### Calculated band gap and lattice parameter a of crystals of space group Fm-3m that contain oxygen

The band gap and lattice parameter a of 15 crystals of space group Fm-3m that contain oxygen have been calculated with r2SCAN, using VASP. The results are collected in the following table. The mean atomic mass is included for reference and follows from the formula rather than from the calculations.

```json
[
  {"crystal": "Ba2CdWO6", "band gap (eV)": 3.5, "mean atomic mass (u)": 66.69, "a (Å)": 8.3817},
  {"crystal": "Ba2ScTiO6", "band gap (eV)": 0.0, "mean atomic mass (u)": 46.35, "a (Å)": 8.1801},
  {"crystal": "Ba2VInO6", "band gap (eV)": 2.0, "mean atomic mass (u)": 53.64, "a (Å)": 8.1233},
  {"crystal": "Ba2TaFeO6", "band gap (eV)": 1.1, "mean atomic mass (u)": 60.74, "a (Å)": 8.1183},
  {"crystal": "Ba2NiWO6", "band gap (eV)": 2.5, "mean atomic mass (u)": 61.32, "a (Å)": 8.0777},
  {"crystal": "Mg2ZrSnO6", "band gap (eV)": 1.6, "mean atomic mass (u)": 35.45, "a (Å)": 8.0657},
  {"crystal": "HfTiPb2O6", "band gap (eV)": 2.8, "mean atomic mass (u)": 73.68, "a (Å)": 8.0325},
  {"crystal": "NaLaTa2O6", "band gap (eV)": 0.0, "mean atomic mass (u)": 61.98, "a (Å)": 8.0091},
  {"crystal": "Sr2GaOsO6", "band gap (eV)": 0.7, "mean atomic mass (u)": 53.12, "a (Å)": 7.8523},
  {"crystal": "SrTi2SnO6", "band gap (eV)": 1.7, "mean atomic mass (u)": 39.81, "a (Å)": 7.8335},
  {"crystal": "Sr2AlSbO6", "band gap (eV)": 3.0, "mean atomic mass (u)": 42.00, "a (Å)": 7.7746},
  {"crystal": "Sr2TiGeO6", "band gap (eV)": 3.2, "mean atomic mass (u)": 39.17, "a (Å)": 7.7179},
  {"crystal": "Ca2LiReO6", "band gap (eV)": 1.9, "mean atomic mass (u)": 36.93, "a (Å)": 7.6777},
  {"crystal": "CaV2O6", "band gap (eV)": 0.2, "mean atomic mass (u)": 26.44, "a (Å)": 7.4086},
  {"crystal": "V2CdO6", "band gap (eV)": 0.3, "mean atomic mass (u)": 34.48, "a (Å)": 7.4043}
]
```

Crystals with a higher mean atomic mass tend to have a larger lattice parameter a as well. One exception is given by HfTiPb2O6, whose mean atomic mass (73.68 u) is higher than that of Ba2ScTiO6 (46.35 u) while its lattice parameter a (8.0325 Å) is smaller than that of Ba2ScTiO6 (8.1801 Å). Sr2AlSbO6 and Mg2ZrSnO6 also depart from the tendency. Although a higher mean atomic mass is obtained for Sr2AlSbO6 (42.00 u, compared with 35.45 u for Mg2ZrSnO6), its lattice parameter a of 7.7746 Å is smaller than the 8.0657 Å found for Mg2ZrSnO6. A mean lattice parameter a of 8.1762 Å is found for the 5 crystals that contain barium, compared with 7.7776 Å for the rest. For Ba2CdWO6 a lattice parameter a of 8.3817 Å was obtained, the largest in the set, and for V2CdO6 one of 7.4043 Å, the smallest. It is not shown by calculations of this kind whether all of these crystals can be made, and some of them exist only on paper.